## Data for crystals of space group C2/m that contain silicon: volume per atom and band gap

In the table below, 15 crystals of space group C2/m that contain silicon are listed together with their volume per atom and band gap, which were calculated with PBE using SIESTA. Unlike the other columns, the mean atomic mass was not calculated but derived from the formula.

```
crystal     volume per atom (Å³)  band gap (eV)  mean atomic mass (u)
MgSiO3                     10.40            4.2                 20.08
MgZnSiO4                   10.94            3.2                 25.97
Sc2Ga2SiO8                 11.92            3.0                 29.65
CdSiO3                     12.41            2.1                 37.70
CoNi3Si8                   13.33            0.0                 38.31
Co3Ni2Si10                 13.07            0.0                 38.34
Co3NiSi8                   13.04            0.0                 38.35
Si4Ge3                     20.24            0.0                 47.18
ZrTiCo4Si4                 13.31            0.0                 48.72
ZrNbCo4Si4                 13.30            0.0                 53.22
HgSiO3                     11.93            0.5                 55.33
Hf3SiO8                    11.51            2.6                 57.63
VWSi4                      13.35            0.0                 57.85
ZrHfCo4Si4                 13.53            0.0                 61.78
W3MoSi8                    13.72            0.0                 72.68
```

- Crystals with a larger band gap mostly have a smaller volume per atom.
- This does not hold for Sc2Ga2SiO8 and Hf3SiO8. The band gap of Sc2Ga2SiO8 is larger (3.0 eV against 2.6 eV), but its volume per atom is larger (11.92 Å³ against 11.51 Å³).
- Of the crystals listed, Si4Ge3 has the largest volume per atom, at 20.24 Å³, and MgSiO3 the smallest, at 10.40 Å³.